We calculate the density of states near the Fermi level and mean nearest-neighbour distance of 9 films with (111) faces that contain titanium with PBE, using GPAW, and collect the results in the table below.

```
crystal                            film  DOS within 0.2 eV of the Fermi level (states/eV per atom)  mean nearest-neighbour distance (Å)
Ti2Co3Si4(111)   9 Å, Ti at the surface                                                        0.9                               2.3110
Ti4Ni3Mo2(111)  10 Å, Mo at the surface                                                        1.5                               2.4535
Ti4Ni3W2(111)    10 Å, W at the surface                                                        1.2                               2.4551
Ti4Ta2Ni3(111)  10 Å, Ta at the surface                                                        1.6                               2.5107
TiTa4(111)      10 Å, Ti at the surface                                                        1.4                               2.7129
Ti2Nb9(111)     10 Å, Ti at the surface                                                        1.5                               2.7163
Ti(111)         14 Å, Ti at the surface                                                        1.9                               2.8221
Ti2Mo(111)      14 Å, Mo at the surface                                                        1.6                               2.8461
Ti2Nb(111)      14 Å, Nb at the surface                                                        1.7                               2.8765
```

Ti2Nb(111) has the largest mean nearest-neighbour distance in the table (2.8765 Å), and Ti2Co3Si4(111) has the smallest mean nearest-neighbour distance (2.3110 Å). Crystals with a larger mean nearest-neighbour distance mostly have a higher density of states near the Fermi level as well. A case that does not fit is the comparison of Ti2Nb9(111) (mean nearest-neighbour distance 2.7163 Å, density of states near the Fermi level 1.5 states/eV per atom) with Ti4Ta2Ni3(111) (mean nearest-neighbour distance 2.5107 Å, density of states near the Fermi level 1.6 states/eV per atom), where the larger mean nearest-neighbour distance is accompanied by a lower density of states near the Fermi level.